For this exercise we took 13 crystals of three elements and calculated their maximum zone-centre phonon frequency without LO shift, mean nearest-neighbour distance and minimum optical phonon frequency with rev-vdW-DF2, using CP2K 2026.2. The results are in the table. The mean atomic mass depended only on the formula, so it was not part of the calculated results.

| crystal | structure | max. phonon at Γ, no LO shift (cm⁻¹) | mean atomic mass (u) | mean nearest-neighbour distance (Å) | min. optical phonon at Γ (cm⁻¹) |
|---|---|---|---|---|---|
| GeSnTe2 | R3m | 149 | 112 | 3.00 | 59.6 |
| RbLiSe | P4/nmm | 370 | 57 | 2.94 | 66.8 |
| SrAlGe | P-6m2 | 344 | 62 | 2.81 | 18.9 |
| Pb2SeS | Amm2 | 199 | 131 | 2.81 | -29.6 |
| AlIn2Sb3 | I-4m2 | 295 | 104 | 2.79 | 40.8 |
| InAlSb2 | R3m | 297 | 96 | 2.74 | 39.0 |
| TaSnSe4 | P2/m | 207 | 103 | 2.64 | -87.8 |
| HfSnS4 | P-3m1 | 344 | 71 | 2.58 | 33.6 |
| NbSnS4 | P-6m2 | 359 | 57 | 2.57 | -29.3 |
| Sc3PbC | Pm-3m | 477 | 71 | 2.46 | 122.6 |
| HfPtS4 | P2/m | 342 | 84 | 2.45 | -76.2 |
| SrP2C | R-3m | 1257 | 40 | 2.02 | 114.7 |
| TiSiC2 | P-6m2 | 787 | 25 | 1.91 | -277.7 |

The minimum optical phonon frequency was highest for Sc3PbC at 122.6 cm⁻¹ and lowest for TiSiC2 at -277.7 cm⁻¹. Sorting the crystals by maximum zone-centre phonon frequency without LO shift did not put the minimum optical phonon frequency in any clear order. We listed imaginary frequencies as negative numbers in this table. Wherever one appeared, the structure was not stable in the form we had computed.